For 8 crystals that contain cobalt, the volume per atom and degree of spin polarisation near the Fermi level were calculated with PBEsol using VASP, and the results are collected in the table.

```
crystal    structure  volume per atom (Å³)  degree of spin polarisation (%)
MnCoO3           R-3                 9.128                               50
Fe2CoNi5        Pmmm                10.578                               55
ZnFeCo2       P4/mmm                11.105                               31
CoNi3Pt2          Cm                12.185                               67
Al3CoNiIr       P4mm                12.187                               19
Co2Pd5Pt          Pm                13.731                               55
CoNiMo6         Pm-3                14.091                               15
In3Co4Au       P-6m2                16.272                               65
```

Of the crystals in the table, In3Co4Au had the largest volume per atom, at 16.272 Å³, and MnCoO3 the smallest volume per atom, at 9.128 Å³. No clear connection between the volume per atom and the degree of spin polarisation near the Fermi level was found in this set. For CoNi3Pt2 and Al3CoNiIr, the volume per atom was almost the same (12.185 Å³ and 12.187 Å³), while the degree of spin polarisation near the Fermi level was clearly different (67 % and 19 %).